## Calculated effective electron mass and effective hole mass for crystals of two elements

The effective electron mass and effective hole mass tabulated here were calculated for 12 crystals of two elements. The calculations used optB88-vdW and were run in SIESTA. The column for mean atomic mass follows from each formula alone and is independent of the calculations.

| crystal | structure | electron mass (mₑ) | mean atomic mass (u) | hole mass (mₑ) |
|---|---|---|---|---|
| CaCl2 | fluorite | 0.89 | 37.0 | 0.94 |
| MgTe | wurtzite | 0.17 | 76.0 | 0.46 |
| PbCl2 | fluorite | 0.49 | 92.7 | 1.48 |
| BAs | wurtzite | 0.33 | 42.9 | 0.29 |
| SnC | wurtzite | 0.06 | 65.4 | 0.16 |
| TiO2 | C2/m | 1.95 | 26.6 | 3.68 |
| MoTe2 | P6_3/mmc | 0.57 | 117.0 | 1.35 |
| SrCl2 | fluorite | 0.32 | 52.8 | 1.05 |
| SrO | P4/nmm | 0.37 | 51.8 | 1.51 |
| GaF3 | R-3c | 0.57 | 31.7 | 3.53 |
| LiBr | wurtzite | 0.40 | 43.4 | 1.15 |
| Ta2O5 | Pmm2 | 0.57 | 63.1 | 1.82 |

In terms of effective hole mass, TiO2 (3.68 mₑ) and SnC (0.16 mₑ) mark the two ends of the range. On balance, a larger effective hole mass goes with a larger effective electron mass in this set. SrO and CaCl2 illustrate an exception: the effective hole mass of SrO (1.51 mₑ) is larger than that of CaCl2 (0.94 mₑ), but the effective electron mass of SrO (0.37 mₑ) is smaller than that of CaCl2 (0.89 mₑ). Among the crystals that contain oxygen, 3 in all, the mean effective hole mass comes to 2.34 mₑ, whereas the other entries give a mean of 1.16 mₑ.